The following 8 crystals that contain nitrogen are shown with elastic constant C12 and lattice thermal conductivity at 300 K. The calculations used PET-OMAD-S+D3(BJ) and were run in UPET. The mean atomic mass needs no calculation. The formula alone fixes it.

<table>
<tr><th>crystal</th><th>structure</th><th>mean atomic mass (u)</th><th>C12 (GPa)</th><th>lattice thermal conductivity at 300 K (W/(m K))</th></tr>
<tr><td>Sc2AlIn2N5</td><td>R3m</td><td>42</td><td>136.26</td><td>8.76</td></tr>
<tr><td>LuInN2</td><td>I4_1/amd</td><td>79</td><td>83.61</td><td>6.15</td></tr>
<tr><td>Sc2Ga3InN6</td><td>P-3m1</td><td>41</td><td>145.31</td><td>7.78</td></tr>
<tr><td>Y3Sc2InN6</td><td>P-3m1</td><td>46</td><td>103.04</td><td>10.54</td></tr>
<tr><td>Sc2GaIn2N5</td><td>R3m</td><td>46</td><td>146.33</td><td>6.75</td></tr>
<tr><td>Sc2Al3InN6</td><td>P-3m1</td><td>31</td><td>135.68</td><td>15.01</td></tr>
<tr><td>YInN2</td><td>I4_1/amd</td><td>58</td><td>78.46</td><td>9.29</td></tr>
<tr><td>ScInN2</td><td>I4_1/amd</td><td>47</td><td>104.74</td><td>10.87</td></tr>
</table>

- The elastic constant C12 and the mean atomic mass tend to run opposite. A higher elastic constant C12 usually comes with a lower mean atomic mass.
- Compare Sc2GaIn2N5 and Sc2Al3InN6. The elastic constant C12 is higher for Sc2GaIn2N5 (146.33 GPa) than for Sc2Al3InN6 (135.68 GPa). The mean atomic mass is higher for Sc2GaIn2N5 (46 u) than for Sc2Al3InN6 (31 u).
- Of these crystals, Sc2GaIn2N5 has the highest elastic constant C12, at 146.33 GPa. YInN2 has the lowest elastic constant C12, at 78.46 GPa.